Here we look at 16 point defects in crystals that contain hafnium. For each one the table gives substitution energy, change in volume per atom and distance to the site's neighbours, calculated with MACE-MPA-0 using MACE 0.3.16.

\begin{tabular}{lrrrrr}
\hline
crystal & crystal structure & defect & substitution energy (eV) & change in volume (\%) & mean distance to neighbours (Å) \\
\hline
MgHfSi2O7 & C2 & Au-doped, cell of 44 atoms & 6.745 & 1.797 & 2.499 \\
HfTaC2 & R-3m & Y-doped, cell of 28 atoms & 1.781 & 1.715 & 2.387 \\
Zr5HfN6 & P2/m & C-doped, cell of 24 atoms & 1.235 & 0.345 & 2.282 \\
Hf2TiN3 & P2\_1/m & C-doped, cell of 24 atoms & 1.272 & 0.240 & 2.228 \\
Hf2Si3C5 & P3m1 & Zr-doped, cell of 40 atoms & 0.375 & 0.148 & 2.149 \\
HfTi3O8 & C222 & N-doped, cell of 36 atoms & 4.124 & -0.008 & 1.967 \\
Ba3Hf2SnO9 & P4/mmm & Rb-doped, cell of 30 atoms & 3.851 & -0.075 & 3.012 \\
Hf3AlN & Cmcm & O-doped, cell of 30 atoms & -1.407 & -0.120 & 2.283 \\
Hf4Al3 & P6/mmm & Ga-doped, cell of 28 atoms & -0.137 & -0.303 & 2.925 \\
Zr3HfO8 & I-42m & Nb-doped, cell of 48 atoms & 2.087 & -0.596 & 1.937 \\
Hf5Si3N & P6\_3/mcm & Ti-doped, cell of 36 atoms & -0.206 & -0.657 & 2.697 \\
Hf5GaSn3 & P6\_3/mcm & Ti-doped, cell of 36 atoms & 0.030 & -0.664 & 2.957 \\
HfSi5C6 & Pm & N-doped, cell of 24 atoms & -1.546 & -0.721 & 1.965 \\
Hf4C3N & R-3m & O-doped, cell of 32 atoms & -3.739 & -0.848 & 2.349 \\
Hf2Mo2C3 & R3m & Fe-doped, cell of 28 atoms & 0.886 & -1.056 & 2.044 \\
HfSnS4 & Imma & Al-doped, cell of 24 atoms & 2.627 & -2.602 & 2.467 \\
\hline
\end{tabular}

The change in volume per atom and the distance to the site's neighbours show no clear relation in this table. The 3 crystals that contain tin have a mean distance to the site's neighbours of 2.812 Å. For the rest, the mean is 2.286 Å. The largest distance to the site's neighbours in this set belongs to Rb-doped Ba3Hf2SnO9, and the smallest distance to the site's neighbours belongs to Nb-doped Zr3HfO8. Their values are 3.012 Å and 1.937 Å. We treat the defects as neutral. Each energy assumes that atoms are exchanged with the pure elements.